The calculations used MACE-MPA-0 as implemented in MACE. They were carried out for 13 films with (110) faces. The table gives the resulting mean nearest-neighbour distance and surface energy.

```
crystal        crystal structure    film  mean nearest-neighbour distance (Å)  surface energy (J/m²)
FeNi(110)                 P4/mmm   5.2 Å                               2.4850                   2.39
Fe(110)                      bcc  10.0 Å                               2.4619                   2.34
FeNiPt2(110)              P4/mmm   7.7 Å                               2.6128                   2.05
CoNiPt2(110)                Pmmm   8.7 Å                               2.5875                   1.77
TiZn(110)              CsCl type   6.6 Å                               2.6893                   1.73
FeCoPd2(110)                Pmmm   6.6 Å                               2.6045                   1.60
Zr2Cu(110)                I4/mmm   9.0 Å                               2.7497                   1.59
Ti2Zn(110)                I4/mmm   8.5 Å                               2.7350                   1.56
TiO2(110)               I4_1/amd   9.3 Å                               1.8846                   1.10
CdCoNiGe(110)               P4mm   8.0 Å                               2.4804                   0.96
Rb2KCrF6(110)              Fm-3m  12.7 Å                               2.2023                   0.39
AgSe(110)            zinc blende  14.8 Å                               2.5726                   0.17
Pb2SeS(110)               P4/mmm  12.2 Å                               2.8189                   0.13
```

The mean nearest-neighbour distance and the surface energy show no clear relation in this table. Compare FeCoPd2(110) with AgSe(110). Their mean nearest-neighbour distances nearly match, 2.6045 Å against 2.5726 Å. Their surface energies, 1.60 J/m² and 0.17 J/m², are clearly apart. The mean nearest-neighbour distance ranges from 1.8846 Å for TiO2(110) to 2.8189 Å for Pb2SeS(110).